### Crystals of three elements: calculated mean nearest-neighbour distance and density of states near the Fermi level

This table collects calculated mean nearest-neighbour distance and density of states near the Fermi level for 12 crystals of three elements, obtained with PBEsol in CP2K.

```
crystal   structure  mean nearest-neighbour distance (Å)  DOS within 0.2 eV of the Fermi level (states/eV per atom)
LuPd2Sn     Heusler                                 2.89                                                       0.44
PtIrW2         Pmm2                                 2.73                                                       0.46
TiAlRu2      P4/mmm                                 2.61                                                       0.64
AlRu2W       P4/mmm                                 2.61                                                       0.55
Li2GaPd       F-43m                                 2.61                                                       0.36
Fe3W3Sn2      P-6m2                                 2.60                                                       0.47
Nb2MnSi6       C222                                 2.51                                                       0.25
Pd3PtSi4       P4mm                                 2.46                                                       0.22
CoPtSi     P6_3/mmc                                 2.41                                                       0.58
NiPtGe       P4/nmm                                 2.40                                                       0.18
VWC2           Pmm2                                 2.14                                                       0.73
Si2Sn3C3       P3m1                                 2.08                                                       0.26
```

Among these crystals, the mean nearest-neighbour distance is largest for LuPd2Sn (2.89 Å) and smallest for Si2Sn3C3 (2.08 Å). The density of states near the Fermi level and the mean nearest-neighbour distance appear unrelated across these crystals.